### Crystals that contain sulfur compared by minimum direct gaps

For 12 crystals that contain sulfur, minimum direct gaps were calculated with AM05, using ABINIT 10.8.3. The results are collected below. All structures were taken from an earlier relaxation with PBEsol. Unlike the other values, the mean atomic mass comes directly from the formula.

<table>
<tr><th>crystal</th><th>mean atomic mass (u)</th><th>minimum direct gap (eV)</th></tr>
<tr><td>LaAgSO (P3m1)</td><td>73.7</td><td>0.2</td></tr>
<tr><td>Zn3CdTeS3 (P3m1)</td><td>66.5</td><td>0.2</td></tr>
<tr><td>PbS (rock salt)</td><td>119.6</td><td>0.3</td></tr>
<tr><td>HgPbSeS (P3m1)</td><td>129.7</td><td>0.5</td></tr>
<tr><td>Sc2GeS4 (I-4m2)</td><td>41.5</td><td>0.9</td></tr>
<tr><td>Zn2CdS3 (P3m1)</td><td>56.6</td><td>1.5</td></tr>
<tr><td>Cs4SeS4 (P-43m)</td><td>82.1</td><td>1.6</td></tr>
<tr><td>MgPbSeS (P3m1)</td><td>85.6</td><td>1.8</td></tr>
<tr><td>Na4SeS (P4/mmm)</td><td>33.8</td><td>2.3</td></tr>
<tr><td>MgAl2S4 (spinel)</td><td>29.5</td><td>2.5</td></tr>
<tr><td>Na2S (antifluorite)</td><td>26.0</td><td>2.6</td></tr>
<tr><td>Li2S (antifluorite)</td><td>15.3</td><td>4.3</td></tr>
</table>

Mean atomic mass and minimum direct gap mostly change in opposite directions, with higher mean atomic masses going along with smaller minimum direct gaps. The trend does not always hold. MgPbSeS has a higher mean atomic mass than Zn3CdTeS3 (85.6 u against 66.5 u), yet its minimum direct gap is larger: 1.8 eV compared with 0.2 eV.

These results do not establish that all of the crystals can be synthesized, and some exist only as calculated structures.